The table below lists the minimum direct gaps of 9 crystals of space group Cm, calculated with WC in SIESTA 5.4.2. The geometries used here were obtained from an earlier relaxation with PBE. The mean atomic mass column is taken from the formula rather than from the calculations.

| crystal | mean atomic mass (u) | minimum direct gap (eV) |
|---|---|---|
| Al3GaO6 | 25 | 3.707 |
| Sc2Al3BN6 | 22 | 2.592 |
| AlGaInP3 | 51 | 1.523 |
| Si2SnC3 | 35 | 1.241 |
| Mg2ZnCdO4 | 36 | 1.119 |
| Sc2Ge2Te5 | 97 | 1.097 |
| Al6AsP5 | 33 | 0.628 |
| Ge2SnTe2S | 92 | 0.603 |
| Mg2InAgSe4 | 73 | 0.215 |

The minimum direct gap ranges from 0.215 eV for Mg2InAgSe4 to 3.707 eV for Al3GaO6. There is a broad tendency for a higher mean atomic mass to go with a smaller minimum direct gap. AlGaInP3 and Al6AsP5 go against this tendency. AlGaInP3 has the higher mean atomic mass (51 u against 33 u), yet its minimum direct gap is larger (1.523 eV against 0.628 eV). Another such case is Sc2Ge2Te5. Its mean atomic mass is higher than that of Mg2InAgSe4 (97 u and 73 u respectively), yet its minimum direct gap is larger (1.097 eV as opposed to 0.215 eV). For the 4 entries that contain aluminium, the mean minimum direct gap comes to 2.112 eV. For all other entries it is 0.855 eV.